Crystals that contain zirconium: minimum direct gaps

For 20 crystals that contain zirconium we list here the minimum direct gaps, which were obtained from calculations with WC, carried out in SIESTA. The crystal structures used here had been relaxed beforehand with PBE. Unlike the other columns, the mean atomic mass requires no calculation of this kind, since it is fixed by the formula alone.

| crystal | structure | mean atomic mass (u) | minimum direct gap (eV) |
|---|---|---|---|
| BaNaZrBiO6 | F-43m | 55.65 | 0.9 |
| ZrSi2GeO8 | I-4m2 | 29.00 | 1.0 |
| ZrHfGe2O8 | C2/m | 45.25 | 1.1 |
| Zr2TiO6 | Immm | 36.26 | 1.8 |
| Ba2ZrTiO6 | P4mm | 50.97 | 2.0 |
| ZrSnPb2O6 | P4/mmm | 72.03 | 2.2 |
| Ba2ZrTiO6 | Fm-3m | 50.97 | 2.2 |
| SrCaZrTiO6 | F-43m | 36.28 | 2.3 |
| ZrTiSi2O8 | I-4m2 | 26.94 | 2.5 |
| Zr3TiO8 | Pmm2 | 37.46 | 2.8 |
| ZrTiO4 | P4/nbm | 33.85 | 2.9 |
| SrSc2ZrO6 | R32 | 36.48 | 3.1 |
| NaLaZr2O6 | P4/mmm | 44.03 | 3.2 |
| ZrSi5N8 | I-4 | 24.55 | 3.3 |
| CaZrO3 | cubic perovskite | 35.86 | 3.5 |
| Zr3Hf2O10 | R-3m | 52.71 | 3.5 |
| ZrO2 | P4_2/nmc | 41.07 | 4.0 |
| ZrHfO4 | P2_1/m | 55.62 | 4.2 |
| ZrSiGeO6 | P2 | 31.99 | 4.5 |
| Ba2ZrSi2O8 | P4bm | 42.31 | 4.6 |

The largest minimum direct gap in the table belongs to Ba2ZrSi2O8 and the smallest to BaNaZrBiO6, the two values being 4.6 eV and 0.9 eV. As far as this set of crystals is concerned, the minimum direct gap gives no clear indication of the mean atomic mass.